Calculated maximum shift of a host atom and density of states near the Fermi level of point defects in crystals that contain tungsten

Calculated maximum shift of a host atom and density of states near the Fermi level (method PBEsol, code GPAW 26.7.0) are tabulated for 10 point defects in crystals that contain tungsten.

```
crystal	crystal structure	defect	max. shift of a host atom (Å)	DOS within 0.4 eV of the Fermi level (states/eV per atom)
W7Mo	P-4m2	W-on-Mo antisite, cell of 32 atoms	0.014	0.462
WSi2	I4/mmm	Si-on-W antisite, −3.6% biaxial strain in the (001) plane, cell of 27 atoms	0.022	0.246
W2Mo3	C2/m	Mo vacancy (site 1 of 2), cell of 24 atoms	0.025	0.579
Ti2WSi6	C222	Ti-on-W antisite, cell of 36 atoms	0.029	0.304
AlWMo2	Heusler	Al-on-Mo antisite, cell of 32 atoms	0.055	0.850
Al5CuW2	P4/mmm	H interstitial, cell of 33 atoms	0.071	0.197
W3MoSi7Ge	Pmm2	Ge-on-W antisite (next to 1 Ge and 9 Si), cell of 24 atoms	0.075	0.281
NbAl6W	C2/m	Al vacancy (next to 8 Al, 2 Nb and 2 W), cell of 23 atoms	0.106	0.206
WS3	Imma	Li interstitial, cell of 33 atoms	0.121	0.492
W2MoSi3Ge3	Cm	Si vacancy (next to 3 Ge, 2 Mo, 2 Si and 3 W), cell of 26 atoms	0.159	0.360
```

Density of states near the Fermi level and maximum shift of a host atom show no consistent trend with respect to each other here.